**Crystals of space group P3m1 compared by band gap and effective hole mass**

The table below gives the calculated band gap and effective hole mass of 13 crystals of space group P3m1, obtained with PBE in GPAW 26.7.0. All structures were relaxed with PBE+D3(BJ) before these calculations. The mean atomic mass is not a calculated result but follows from the formula.

| crystal | band gap (eV) | mean atomic mass (u) | hole mass (mₑ) |
|---|---|---|---|
| ZrPtS4 | 0.378 | 69 | 1.180 |
| GaIn3Se3S | 0.403 | 85 | 0.156 |
| In4Se3S | 0.447 | 91 | 0.154 |
| W4Te3Se5 | 0.476 | 126 | 1.152 |
| Ga3InSe3S | 0.556 | 74 | 0.202 |
| Mo2TeSe3 | 0.563 | 93 | 1.196 |
| PtSnS4 | 0.707 | 74 | 1.096 |
| W4Se7S | 0.726 | 110 | 0.966 |
| W4SeS7 | 0.746 | 87 | 0.796 |
| Ga4Se3S | 0.992 | 68 | 0.268 |
| TiPBr | 1.112 | 53 | 1.214 |
| Al4Se3S | 1.144 | 47 | 0.465 |
| ScGaO3 | 1.761 | 33 | 1.022 |

Across these crystals, the effective hole mass shows no clear trend with the band gap. Down the group the effective hole mass drops steadily: Al4Se3S 0.465 mₑ, Ga4Se3S 0.268 mₑ, In4Se3S 0.154 mₑ.